I have now computed density and lattice parameter a for 6 crystals of space group P3m1 that contain copper with MEAM, running LAMMPS 22 Jul 2025, and the results are collected in the following table. The mean atomic mass column is taken from the formulas and not from any of the runs.

| crystal | mean atomic mass (u) | density (g/cm³) | a (Å) |
|---|---|---|---|
| Co9Cu5 | 61 | 8.8 | 2.514 |
| Co3Cu2 | 61 | 8.8 | 2.515 |
| Co4Cu3 | 61 | 8.8 | 2.517 |
| CoCu | 61 | 8.9 | 2.518 |
| NiCu | 61 | 8.9 | 2.519 |
| CuPt | 129 | 15.6 | 2.684 |

I see a general tendency for a larger lattice parameter a to go with a higher density. I find the largest lattice parameter a for CuPt, at 2.684 Å, and the smallest lattice parameter a for Co9Cu5, at 2.514 Å.